For 12 films with (11-20) faces, the ionisation energy and minimum direct gap were calculated with PBE+D3(BJ) in SIESTA and collected in the table below. The crystal structures had been relaxed with PBE before these calculations.

```
crystal,crystal structure,film,ionisation energy (eV),minimum direct gap (eV)
LaAgO2(11-20),P6_3/mmc,3.8 Å,4.524,2.939
AlGaCu2O4(11-20),P-3m1,7.4 Å,4.851,0.971
SiSnC2(11-20),P3m1,6.7 Å,4.918,0.744
Al2Ga3As5(11-20),R3m,6.1 Å,5.051,0.527
Mg2ZnCdO4(11-20),R3m,6.2 Å,5.103,1.235
In4SbAs3(11-20),P3m1,4.4 Å,5.111,1.761
In5As3P2(11-20),R3m,4.3 Å,5.130,1.923
MgHgTeSe(11-20),R3m,11.2 Å,5.186,1.348
AlGa2As2P(11-20),P3m1,6.0 Å,5.192,0.619
LiInTe2(11-20),P3m1,9.2 Å,5.373,1.115
Al3GaAs3P(11-20),R3m,4.0 Å,5.492,2.128
Mg2ZnTe2S(11-20),P3m1,6.5 Å,5.565,2.245
```

Knowing the minimum direct gap of a crystal here gave no clear indication of its ionisation energy. Of all entries, LaAgO2(11-20) had the largest minimum direct gap, at 2.939 eV, and Al2Ga3As5(11-20) the smallest, at 0.527 eV.